# Table of change in volume per atom and distance to the site's neighbours for point defects in crystals that contain tellurium

The following table holds calculated change in volume per atom and distance to the site's neighbours for 9 point defects in crystals that contain tellurium. We run all calculations with PET-OMAD-S in UPET.

| crystal | crystal structure | defect | change in volume (%) | mean distance to neighbours (Å) |
|---|---|---|---|---|
| In2PTe | R-3m | Cl-doped, cell of 28 atoms | 2.235 | 3.0185 |
| ZnTe | P6_422 | 3.7% Hg | 0.766 | 2.8116 |
| Sn2TeS | R-3m | Bi-doped, cell of 28 atoms | 0.534 | 2.9884 |
| Ge4Sn2Te3Se3 | Cm | Bi-doped, cell of 36 atoms | 0.308 | 3.0414 |
| NbAu3Te4 | P-43m | Se-doped, cell of 32 atoms | −0.750 | 2.5564 |
| Ag2Te | P2_1/c | Se-doped, cell of 24 atoms | −1.424 | 2.8296 |
| ReMoTe2S2 | Imm2 | Se-doped, cell of 24 atoms | −1.585 | 2.6740 |
| ZnCdTe2 | P3m1 | P-doped, cell of 36 atoms | −1.737 | 2.4273 |
| MgHgTeSe | Pmm2 | 25% P | −4.492 | 2.4723 |

- Most crystals that have a larger distance to the site's neighbours also show a larger change in volume per atom.
- The tendency does not hold for Bi-doped Ge4Sn2Te3Se3 and ZnTe with 3.7% Hg. With 3.0414 Å against 2.8116 Å, Bi-doped Ge4Sn2Te3Se3 has the larger distance to the site's neighbours, yet its change in volume per atom (0.308 %) is smaller than that of ZnTe with 3.7% Hg (0.766 %).
- The table places Cl-doped In2PTe at one end of the change in volume per atom range, with 2.235 %, and MgHgTeSe with 25% P at the other, with −4.492 %.